We calculated the density, minimum optical phonon frequency and maximum zone-centre phonon frequency without LO shift for 15 crystals that contain nickel and collected the results in the table below. The method was PET-OMAD-S, and the program was UPET. The column with the mean atomic mass was taken from the formulas, not from the calculations.

```
crystal,density (g/cm³),mean atomic mass (u),min. optical phonon at Γ (cm⁻¹),"max. phonon at Γ, no LO shift (cm⁻¹)"
NiIr11 (P-6m2),21.807,181.09,28.50,258.81
Zr3Ni3Sb4 (I-43d),8.488,93.68,78.06,278.24
NiRh3 (P-6m2),11.905,91.86,102.69,268.61
TiNiSb (half-Heusler),7.494,76.11,210.06,231.59
ScNi2Sn (Heusler),7.935,70.26,108.56,246.53
NiCu2 (fluorite),7.850,61.93,187.61,267.77
BaNiS3 (P6_3/mmc),4.774,58.44,37.73,339.10
NiS (P4_2/mmc),4.986,45.38,163.27,423.48
Al2NiCu (P4/mmm),5.965,44.05,150.61,349.61
ScNi2Si2 (I4/mmm),5.354,43.70,165.44,478.41
NiSi (Pnma),6.093,43.39,154.28,409.23
NiP2 (Pa-3),5.086,40.21,147.77,469.90
NiSi2 (fluorite),4.860,38.29,312.58,316.25
Al3Ni (Pmmm),4.213,34.91,156.77,410.98
Al7Ni (I4/mmm),3.442,30.95,75.65,362.39
```

- Next we compared the mean atomic mass with the maximum zone-centre phonon frequency without LO shift. Crystals with a higher mean atomic mass mostly had a lower maximum zone-centre phonon frequency without LO shift, though not in every case.
- Not all crystals followed this. Compared with NiSi2, NiS had a higher mean atomic mass, 45.38 u against 38.29 u, and still a higher maximum zone-centre phonon frequency without LO shift, 423.48 cm⁻¹ against 316.25 cm⁻¹.
- A second case that broke the pattern involved ScNi2Si2 and Al7Ni. For ScNi2Si2 we obtained a mean atomic mass of 43.70 u and a maximum zone-centre phonon frequency without LO shift of 478.41 cm⁻¹, and for Al7Ni a mean atomic mass of 30.95 u and a maximum zone-centre phonon frequency without LO shift of 362.39 cm⁻¹. So ScNi2Si2 had the higher mean atomic mass, but its maximum zone-centre phonon frequency without LO shift was higher.